Results for crystals that contain iron: formation energy, net spin moment per atom and volume per atom

We have now completed PBE calculations in VASP 6.6.1 for 12 crystals that contain iron, and the table below gives the resulting formation energy, net spin moment per atom and volume per atom for each of them.

| crystal | formation energy (eV/atom) | net moment per atom (μB) | volume per atom (Å³) |
|---|---|---|---|
| Fe2Mo4B (Fd-3m) | −0.02 | 0.480 | 13.3 |
| Fe5Hg3Ge2 (Cmcm) | 0.15 | 1.158 | 16.1 |
| La11In9Fe4 (Cmmm) | −0.31 | 0.241 | 27.5 |
| Lu4FeGe8 (Pmm2) | −0.53 | 0.071 | 19.4 |
| LaIn4Fe (Pmma) | −0.20 | 0.000 | 23.5 |
| Lu4Fe3C6 (R-3m) | 0.48 | 0.507 | 13.5 |
| FeNi9Pt2 (P4/mmm) | −0.07 | 0.793 | 11.8 |
| Fe3O5 (Amm2) | −1.15 | 0.808 | 11.0 |
| LaFe2SiB (Cmcm) | −0.31 | 0.416 | 15.0 |
| GaFe5C2 (I4/mcm) | 0.22 | 1.056 | 9.9 |
| Ca2Fe2CuP4 (Ibam) | −0.73 | 0.000 | 16.2 |
| MnFeP8 (Cc) | −0.37 | 0.100 | 14.8 |

There is a general tendency for the net spin moment per atom to be smaller where the volume per atom is larger, even if not every crystal follows it. This tendency does not hold everywhere. Fe5Hg3Ge2 has a larger volume per atom than Fe2Mo4B (16.1 Å³ against 13.3 Å³), yet its net spin moment per atom of 1.158 μB is larger than the 0.480 μB of Fe2Mo4B. A further exception appears in the comparison of La11In9Fe4 with Ca2Fe2CuP4, where the larger volume per atom belongs to La11In9Fe4 (27.5 Å³ as opposed to 16.2 Å³) even though the net spin moment per atom of La11In9Fe4, 0.241 μB, is larger than that of Ca2Fe2CuP4, 0.000 μB. Although the volume per atom of Fe5Hg3Ge2 (16.1 Å³) is very close to that of Ca2Fe2CuP4 (16.2 Å³), the two differ clearly in net spin moment per atom, with 1.158 μB against 0.000 μB.